**Computed change in volume per atom and density of states near the Fermi level for palladium-doped crystals**

Listed below are 7 palladium-doped crystals together with their change in volume per atom and density of states near the Fermi level. These values were obtained from r2SCAN calculations in the unnamed code.

| crystal | crystal structure | defect | change in volume (%) | DOS within 0.4 eV of the Fermi level (states/eV per atom) |
|---|---|---|---|---|
| WSi2 | I4/mmm | Pd-doped, cell of 27 atoms | 0.8 | 0.15 |
| NbN | WC type | Pd-doped, cell of 36 atoms | 0.2 | 0.16 |
| Pt2Si3 | P6_3/mmc | Pd-doped, cell of 30 atoms | -0.1 | 0.25 |
| CuRh2Si | Heusler | Pd-doped, cell of 32 atoms | 0.3 | 0.36 |
| MoN | P6_3mc | Pd-doped, cell of 32 atoms | 1.0 | 0.38 |
| SrNi2Ge | P6_3/mmc | Pd-doped, cell of 32 atoms | 1.0 | 0.57 |
| Pt5Rh | P4/mmm | Pd-doped, cell of 54 atoms | -0.1 | 1.47 |

Comparing density of states near the Fermi level with change in volume per atom across the table does not reveal a consistent trend.